# Crystals that contain silicon: formation energy, density, density of states near the Fermi level and volume per atom

We calculate the formation energy, density, density of states near the Fermi level and volume per atom of 20 crystals that contain silicon. We use PBEsol and run the calculations in the unnamed plane-wave code. The table below shows the results.

```
crystal,structure,formation energy (eV/atom),density (g/cm³),DOS within 0.2 eV of the Fermi level (states/eV per atom),volume per atom (Å³)
Si7Pb3,R3m,0.368,5.365,0.1,25.3
TaVSi,P3m1,0.037,9.318,0.6,15.4
Ru2SiGe,P2_1/m,-0.432,9.059,0.7,13.9
Nb3Ir3Si2GeSn,Pm,-0.370,10.740,0.6,17.1
Si6SnC3,Cm,0.403,3.927,0.2,13.7
PdPt3SiGe3,Pm,-0.564,12.325,0.3,15.8
Ni3RuSi4,Pm,-0.617,6.620,0.2,12.2
SiGe2Pb,Pmn2_1,0.195,6.122,0.1,25.8
Hf2AlSi2,Immm,-0.702,8.907,0.4,16.4
VMoSi2C4,P3m1,0.078,4.727,0.5,11.0
Ni2Si2Ge,I4/mmm,-0.172,5.960,0.5,13.7
CoPdSiGe,Pm,-0.520,8.176,0.3,13.5
Ni2Pd2SiGe,P-6m2,-0.360,9.305,0.6,12.8
Si3Sn2Pb3,P3m1,0.218,7.078,0.4,27.7
VSiGe,I4mm,-0.347,6.275,0.4,13.4
LuRu2Si2,I4/mmm,-0.887,9.057,0.5,15.9
HfTi3Si4,Pmmm,-0.583,6.065,0.5,14.9
Ti2MoSi4Ge2,C222,-0.564,5.875,0.3,14.1
WMoSi4,C2/m,-0.528,8.152,0.1,13.3
Hf2Si3N5,I4/mmm,-0.704,8.341,0.2,10.2
```

We find no clear link between the volume per atom and the formation energy in these crystals.